# Results table: outward shift of the neighbours and maximum shift of a host atom of point defects in crystals that contain tin

The table below lists the outward shift of the neighbours and maximum shift of a host atom of 9 point defects in crystals that contain tin, calculated with GFN1-xTB in tblite 0.8.0.

| crystal | crystal structure | defect | mean outward shift of neighbours (Å) | max. shift of a host atom (Å) |
|---|---|---|---|---|
| Si3Ge3SnC | P3m1 | Ge-on-Sn antisite, cell of 32 atoms | -0.247 | 0.251 |
| Ge7Sn | P3m1 | Ge-on-Sn antisite, +3% biaxial strain in the (0001) plane, cell of 32 atoms | -0.140 | 0.154 |
| Si3Ge4Sn | P-4m2 | Si vacancy (site 2 of 2), cell of 31 atoms | -0.117 | 0.132 |
| SiGe2Sn | Pmm2 | Si-on-Ge antisite (next to 2 Ge and 2 Si), cell of 32 atoms | -0.043 | 0.053 |
| Si7GeSn4 | Pm | Si vacancy (site 5 of 7), cell of 23 atoms | -0.585 | 0.715 |
| SiGe3Sn2 | P3m1 | Sn-on-Si antisite (next to 4 Sn), cell of 36 atoms | 0.189 | 0.216 |
| Si5SnC6 | P3m1 | C vacancy (site 6 of 6), cell of 35 atoms | -0.188 | 0.593 |
| Si3Sn | P-4m2 | Si-on-Sn antisite, cell of 32 atoms | -0.201 | 0.202 |
| Si5GeSn2 | Pmm2 | Si-on-Ge antisite, cell of 32 atoms | -0.059 | 0.145 |

By and large, maximum shift of a host atom decreases as outward shift of the neighbours increases across these crystals. Against the tendency, the Sn-on-Si antisite in SiGe3Sn2 shows a larger outward shift of the neighbours than the Si vacancy in Si3Ge4Sn (0.189 Å vs. -0.117 Å), while its maximum shift of a host atom is larger (0.216 Å vs. 0.132 Å). At the top of the maximum shift of a host atom range sits the Si vacancy in Si7GeSn4 with 0.715 Å. At the bottom is the Si-on-Ge antisite in SiGe2Sn with 0.053 Å.